## Calculated volume per atom and density of crystals of three elements

The table below lists the volume per atom and density of 8 crystals of three elements, calculated with rigid-ion Morse in LAMMPS 22 Jul 2025. The mean atomic mass is not a result of the calculations but follows directly from the formula.

```
crystal          structure  volume per atom (Å³)  mean atomic mass (u)  density (g/cm³)
GeSnO4                P2/c                  10.5                    43            6.715
SiSn3O8               Pmm2                  11.1                    43            6.409
ZnCoO2                  Cm                  11.8                    39            5.500
CaSnO3    cubic perovskite                  12.9                    41            5.308
BaSr5O6              P-62m                  17.8                    56            5.229
Mg3Zn5O8                C2                  12.3                    33            4.446
Mg2ZrO4               Imma                  12.0                    29            4.024
Si3SnO8                 C2                  14.8                    28            3.100
```

Crystals with a larger volume per atom mostly have a lower density. One case against the tendency: CaSnO3, with a larger volume per atom than Mg2ZrO4 (12.9 Å³ against 12.0 Å³), has a density of 5.308 g/cm³, which is higher than the 4.024 g/cm³ of Mg2ZrO4. The higher density of CaSnO3 comes from the mean atomic mass, 41 u compared with 29 u for Mg2ZrO4. This outweighs its larger volume per atom.